The table gives calculated values for 9 crystals of space group Cm that contain sulfur. It shows the refractive index, effective electron mass, static permittivity and formation energy. We used PBEsol in the unnamed code for all of them.

```json
[
  {"crystal": "CaCu2SiSeS3", "long-wavelength refractive index": 2.715, "electron mass (mₑ)": 0.301, "static relative permittivity": 11.82, "formation energy (eV/atom)": -0.85},
  {"crystal": "Ga4Te2Se3S", "long-wavelength refractive index": 2.694, "electron mass (mₑ)": 0.332, "static relative permittivity": 10.00, "formation energy (eV/atom)": -0.50},
  {"crystal": "Al3GaTe2S4", "long-wavelength refractive index": 2.493, "electron mass (mₑ)": 0.345, "static relative permittivity": 8.84, "formation energy (eV/atom)": -0.79},
  {"crystal": "MgCdSeS", "long-wavelength refractive index": 2.349, "electron mass (mₑ)": 0.153, "static relative permittivity": 8.45, "formation energy (eV/atom)": -0.96},
  {"crystal": "Mg4Te3S", "long-wavelength refractive index": 2.324, "electron mass (mₑ)": 0.234, "static relative permittivity": 8.14, "formation energy (eV/atom)": -0.94},
  {"crystal": "Mg2Cd2SeS3", "long-wavelength refractive index": 2.292, "electron mass (mₑ)": 0.175, "static relative permittivity": 8.18, "formation energy (eV/atom)": -0.99},
  {"crystal": "CaMg2ZnCd2S6", "long-wavelength refractive index": 2.237, "electron mass (mₑ)": 0.214, "static relative permittivity": 8.14, "formation energy (eV/atom)": -1.12},
  {"crystal": "Li2MgSiSe3S", "long-wavelength refractive index": 2.220, "electron mass (mₑ)": 0.253, "static relative permittivity": 7.43, "formation energy (eV/atom)": -1.01},
  {"crystal": "CuAg2SeC3S2N3", "long-wavelength refractive index": 2.053, "electron mass (mₑ)": 0.513, "static relative permittivity": 5.90, "formation energy (eV/atom)": 0.28}
]
```

Of all the crystals, CuAg2SeC3S2N3 has the highest formation energy (0.28 eV/atom). CaMg2ZnCd2S6 has the lowest formation energy (-1.12 eV/atom). There is a trend in the table. Crystals with a larger effective electron mass tend to have a higher formation energy. CaMg2ZnCd2S6 and MgCdSeS go against this trend. The effective electron mass of CaMg2ZnCd2S6 is larger (0.214 mₑ against 0.153 mₑ). But its formation energy is lower (-1.12 eV/atom against -0.96 eV/atom). The 5 crystals that contain magnesium have a mean formation energy of -1.00 eV/atom. For the rest, the mean is -0.46 eV/atom.